Mean nearest-neighbour distance and formation energy across crystals of space group R3

Here are 14 crystals of space group R3 with their mean nearest-neighbour distance and formation energy. The values come from PBEsol calculations run in Quantum ESPRESSO. Mean atomic mass is listed for reference. It follows from the formula.

| crystal | mean nearest-neighbour distance (Å) | mean atomic mass (u) | formation energy (eV/atom) |
|---|---|---|---|
| Fe3PdPt3 | 2.628 | 122.7 | -0.116 |
| NbV3W2C3 | 2.045 | 72.2 | -0.424 |
| GaCo4Ge3 | 2.350 | 65.4 | -0.280 |
| La2CdNiO6 | 2.010 | 54.5 | -2.135 |
| Ga3AsN2 | 2.045 | 52.0 | -0.215 |
| CsZnAs3O6 | 1.913 | 47.2 | -1.304 |
| Zn2GeSnO6 | 1.943 | 41.8 | -1.599 |
| Na2HfMoO6 | 2.020 | 41.6 | -2.494 |
| Sc3InO6 | 2.062 | 34.6 | -3.123 |
| Al3GaS6 | 2.372 | 34.3 | -0.974 |
| Al4Ga3InO12 | 1.897 | 31.2 | -2.456 |
| ScAlGa2O6 | 1.922 | 30.7 | -2.617 |
| NaNb2HO6 | 1.772 | 30.6 | -2.221 |
| LiV2HO6 | 1.660 | 20.6 | -2.023 |

Fe3PdPt3 has the highest formation energy in the table at -0.116 eV/atom, and Sc3InO6 the lowest at -3.123 eV/atom. As a rule, though with exceptions, the formation energy is higher where the mean atomic mass is higher. Sc3InO6 and LiV2HO6 go against this. Sc3InO6 has the higher mean atomic mass of the two (34.6 u against 20.6 u), yet its formation energy is lower: -3.123 eV/atom against -2.023 eV/atom. Whether all of these crystals can be made is not something these calculations show. A few exist only on paper.